**Table of lattice parameter a and formation energy for crystals of space group P-43m that contain antimony**

GPAW calculations at the LDA level gave the lattice parameter a and formation energy of the 6 crystals of space group P-43m that contain antimony listed here.

```
crystal      a (Å)  formation energy (eV/atom)
Hf4CoIr3Sb4  6.153                      -0.888
In4SbN3      5.306                       0.173
AlIn3Sb4     6.337                      -0.105
LuY3Ni4Sb4   6.177                      -0.984
Ga4Sb3P      5.891                      -0.162
Cu3SbTe4     5.689                       0.051
```

As a rule, a larger lattice parameter a goes with a lower formation energy in this table. AlIn3Sb4 runs against this: its lattice parameter a is larger than that of Hf4CoIr3Sb4 (6.337 Å against 6.153 Å), but its formation energy is higher (-0.105 eV/atom against -0.888 eV/atom). The formation energy is highest for In4SbN3 (0.173 eV/atom) and lowest for LuY3Ni4Sb4 (-0.984 eV/atom).